### Computed values: ionisation energy, minimum direct gap and electron affinity of films with (110) faces

Here we look at 10 films with (110) faces. For each one, the table gives the ionisation energy, minimum direct gap and electron affinity as calculated with revPBE using SIESTA. The structures used here were relaxed beforehand with a different method, PBE.

\begin{tabular}{lrrrrr}
\hline
crystal & crystal structure & film & ionisation energy (eV) & minimum direct gap (eV) & electron affinity (eV) \\
\hline
LaSO(110) & Cmce & 10.9 Å & 3.3 & 2.049 & 1.46 \\
Sc4InN5(110) & I4/mmm & 6.8 Å & 3.5 & 1.037 & 2.47 \\
Pb2SeS(110) & P4/mmm & 6.1 Å & 4.4 & 1.571 & 2.81 \\
SiC(110) & zinc blende & 13.9 Å, H-capped & 5.0 & 1.811 & 3.29 \\
K3Ag2Cl5(110) & – & 11 Å, Ag at the surface & 6.6 & 2.561 & 4.07 \\
TaBiO4(110) & I4\_1/amd & 10.6 Å & 7.1 & 3.000 & 4.14 \\
KCl(110) & – & 11 Å, K at the surface & 5.3 & 4.744 & 0.53 \\
TiSiO4(110) & I4\_1md & 8.8 Å & 7.5 & 2.261 & 5.20 \\
K3Na2Cl5(110) & – & 11 Å, Na at the surface & 5.8 & 4.181 & 1.67 \\
Ca3BN3(110) & P4/mmm & 12.6 Å & 2.2 & 1.024 & 1.21 \\
\hline
\end{tabular}

Looking down the column, KCl(110) has the largest minimum direct gap in the table (4.744 eV), while Ca3BN3(110) has the smallest (1.024 eV). As a general pattern, the minimum direct gap tends to be larger where the ionisation energy is higher. Some crystals may not follow it. Exceptions do occur, such as TiSiO4(110) compared with KCl(110). With 7.5 eV against 5.3 eV, TiSiO4(110) has the higher ionisation energy, but its minimum direct gap (2.261 eV) is smaller than that of KCl(110) (4.744 eV). A second exception appears when we compare Pb2SeS(110) with LaSO(110). Of the two, Pb2SeS(110) has the higher ionisation energy (4.4 eV against 3.3 eV), yet its minimum direct gap is smaller than that of LaSO(110) (1.571 eV against 2.049 eV). Of the crystals listed, 3 contain chlorine. Their mean minimum direct gap is 3.829 eV, while the others have a mean of 1.822 eV.